Calculated Drude plasma energy and Debye temperature for crystals with the Heusler structure

Below are 11 crystals with the Heusler structure. For each, the table gives Drude plasma energy and Debye temperature as calculated with PBEsol in VASP 6.6.1.

```
crystal  Drude plasma energy (eV)  elastic Debye temperature (K)
Al2CoRu                     5.676                         583.86
Al2CoCu                     6.213                         494.73
BeAlCo2                     5.538                         661.25
LiAl2Ir                     7.095                         413.01
LiAl2Rh                     7.193                         498.48
LiIn2Ir                     6.929                         264.63
TiNbRu2                     4.689                         376.84
FeCo2Si                     6.216                         497.44
MnFeRh2                     3.878                         434.51
MnCo2Sb                     5.105                         401.76
CrAlFe2                     2.271                         610.97
```

No clear trend connects Debye temperature with Drude plasma energy for these crystals. The Debye temperature of BeAlCo2 is 661.25 K, the highest here. The Debye temperature of LiIn2Ir is 264.63 K, the lowest here.